Values of electron affinity and band gap in films with (10-10) faces

For 7 films with (10-10) faces, the electron affinity and band gap given below were calculated with PBE0@PBE using GPAW 26.7.0. The crystal structures were relaxed beforehand with PBEsol.

```
crystal,crystal structure,film,electron affinity (eV),band gap (eV)
GaSb(10-10),–,"8 Å, Sb at the surface",3.422,1.7
YF3(10-10),P-3m1,13.6 Å,0.970,10.2
Sr2MgH6(10-10),P-3m1,18.7 Å,0.698,3.1
GaP(10-10),–,"10 Å, P at the surface",3.240,2.8
CsMgCl3(10-10),P6_3/mmc,12.5 Å,0.479,7.2
ZnS(10-10),wurtzite,9.8 Å,2.905,4.3
Mg6Te5Se(10-10),P-3m1,3.6 Å,3.393,1.9
```

Of all entries, the largest electron affinity belongs to GaSb(10-10) (3.422 eV) and the smallest electron affinity to CsMgCl3(10-10) (0.479 eV). A larger electron affinity tends to go with a smaller band gap, although not in every case. YF3(10-10) has a larger electron affinity than Sr2MgH6(10-10) (0.970 eV against 0.698 eV), yet its band gap is larger, at 10.2 eV against 3.1 eV.